For 6 films with (100) faces, the electron affinity, ionisation energy and minimum direct gap given below were calculated with LDA using GPAW. Structures had previously been relaxed with r2SCAN.

| crystal | crystal structure | film | electron affinity (eV) | ionisation energy (eV) | minimum direct gap (eV) |
|---|---|---|---|---|---|
| LiC(100) | Immm | 5.4 Å | 2.88 | 6.2 | 3.292 |
| GeO2(100) | rutile | 4.4 Å | 6.26 | 8.9 | 2.715 |
| BPS4(100) | I-4 | 13.2 Å | 3.28 | 5.3 | 2.260 |
| HfSnO4(100) | Cmmm | 6.8 Å | 6.25 | 8.0 | 1.779 |
| SiGe2(100) | C2/m | 11.9 Å, H-capped | 3.36 | 4.4 | 1.001 |
| CuBiSeO(100) | P4/nmm | 3.9 Å | 3.77 | 4.1 | 0.462 |

A larger minimum direct gap tends to go with a higher ionisation energy. The tendency does not hold for LiC(100) and GeO2(100): the minimum direct gap of LiC(100) is larger (3.292 eV against 2.715 eV), while its ionisation energy is lower (6.2 eV against 8.9 eV). The minimum direct gap ranges from 0.462 eV for CuBiSeO(100) to 3.292 eV for LiC(100).